**Formation energy and minimum direct gap across crystals that contain tin**

Listed are 19 crystals that contain tin with their formation energy and minimum direct gap, as calculated with TPSS in VASP 6.6.1.

```
crystal,structure,formation energy (eV/atom),minimum direct gap (eV)
Sn3N4,I-43d,0.25,0.3
Si3Sn,P-4m2,0.14,0.5
CsSnI3,cubic perovskite,-1.06,0.6
Ca2Sn,antifluorite,-0.64,0.7
Cd2SnPb2S5,R3m,-0.53,0.7
GeSnO4,Cmmm,-1.71,0.9
MgSnAsP,I2_12_12_1,-0.36,1.0
SnO2,Pbca,-1.67,1.2
ZnSnO3,R3c,-1.64,1.3
SnO2,Fd-3m,-1.23,1.5
BaCaSn2O6,Amm2,-2.24,1.9
SrSnO3,R-3c,-2.31,2.0
SnSiO4,P-42_1m,-2.18,2.1
TiSn2Pb3O9,Pm,-1.81,2.2
MgSn2TeO6,Fm-3m,-1.44,2.3
SnSO3,P2_1/m,-1.19,2.9
Sr3Zr2SnO9,P4/mmm,-2.98,3.3
Sr3Hf2SnO9,P4/mmm,-3.05,3.4
Sr2HfSnO6,I4/m,-2.92,4.2
```

The minimum direct gap is largest for Sr2HfSnO6, at 4.2 eV, and smallest for Sn3N4, at 0.3 eV. In most cases, the minimum direct gap decreases as the formation energy increases. An exception: the formation energy of SnSO3 is higher than that of GeSnO4 (−1.19 eV/atom against −1.71 eV/atom), whereas its minimum direct gap is larger (2.9 eV against 0.9 eV). The formation energy is higher for MgSn2TeO6 (−1.44 eV/atom) than for BaCaSn2O6 (−2.24 eV/atom), but the minimum direct gap is larger for MgSn2TeO6 (2.3 eV) than for BaCaSn2O6 (1.9 eV), so this pair is another exception. Of the crystals listed, 4 contain strontium. Their mean minimum direct gap is 3.2 eV, compared with 1.3 eV for the others.